**Films with (010) faces: minimum direct gap, electron affinity and ionisation energy**

This screening covers 10 films with (010) faces. For each crystal, the minimum direct gap, electron affinity and ionisation energy were computed at the PBE level using GPAW 26.7.0. All calculations start from structures that PBEsol had already relaxed.

| crystal | crystal structure | film | minimum direct gap (eV) | electron affinity (eV) | ionisation energy (eV) |
|---|---|---|---|---|---|
| Si5Sn(010) | Imm2 | 17.8 Å, H-capped | 0.51 | 3.78 | 4.29 |
| Ga2AsN(010) | Cm | 10.7 Å | 1.44 | 3.91 | 5.29 |
| MgSiN2(010) | Pna2_1 | 16.2 Å | 3.31 | 2.44 | 5.54 |
| Al2GaInP4(010) | Cm | 7.9 Å | 1.66 | 4.19 | 5.57 |
| LiBeBO3(010) | P-1 | 11.9 Å | 4.78 | 1.05 | 5.67 |
| CaMgC2N4(010) | C2/m | 3.4 Å | 3.96 | 1.72 | 5.68 |
| ZrHfO4(010) | Pmmn | 7.1 Å | 3.57 | 2.26 | 5.77 |
| MgCd3Se2S2(010) | Cm | 4.2 Å | 2.52 | 3.50 | 6.02 |
| CaPbF4(010) | P2_1/m | 7.5 Å | 4.78 | 1.87 | 6.58 |
| ZrTiO4(010) | Pc | 5.0 Å | 3.19 | 4.48 | 7.67 |

In this table, the minimum direct gap mostly falls as the electron affinity rises. A few crystals may depart from this. The trend does not hold for ZrTiO4(010) and Si5Sn(010). ZrTiO4(010) has a larger electron affinity than Si5Sn(010) (4.48 eV and 3.78 eV). Its minimum direct gap of 3.19 eV is still larger than the 0.51 eV of Si5Sn(010).